## Calculated shear modulus, Poisson's ratio and formation energy of crystals that contain selenium

For 11 crystals that contain selenium, the shear modulus, Poisson's ratio and formation energy were calculated with r2SCAN+rVV10 using the unnamed plane-wave code, and the results are given below.

```
crystal	structure	shear modulus (GPa)	Poisson's ratio	formation energy (eV/atom)
W3MoSe8	P-6m2	37.11	0.2082	-0.650
MoSeS	R3m	36.11	0.2265	-0.906
WTeSe	P6_3mc	36.06	0.1935	-0.320
WSe3	Cmcm	26.69	0.2215	0.014
WMoSe6	Amm2	26.54	0.2249	-0.033
MoSe3	Cmcm	25.74	0.2330	-0.084
Ge2SeS	Pmc2_1	21.88	0.2053	-0.269
NaAgSe	P4/nmm	20.13	0.2983	-0.731
ZrPtSe4	P2/m	20.09	0.2616	-0.909
Ge3PbSe4	Pm	16.73	0.2614	-0.257
Se2C	Pa-3	3.71	0.2976	0.681
```

The shear modulus ranges from 3.71 GPa for Se2C to 37.11 GPa for W3MoSe8. As a tendency, Poisson's ratio and shear modulus move in opposite directions across these crystals. Against this tendency, MoSeS combines a higher Poisson's ratio than Ge2SeS (0.2265 against 0.2053) with a shear modulus that is higher (36.11 GPa against 21.88 GPa). Averaged over the 4 crystals that contain tungsten, the shear modulus is 31.60 GPa, compared with 20.63 GPa for the rest.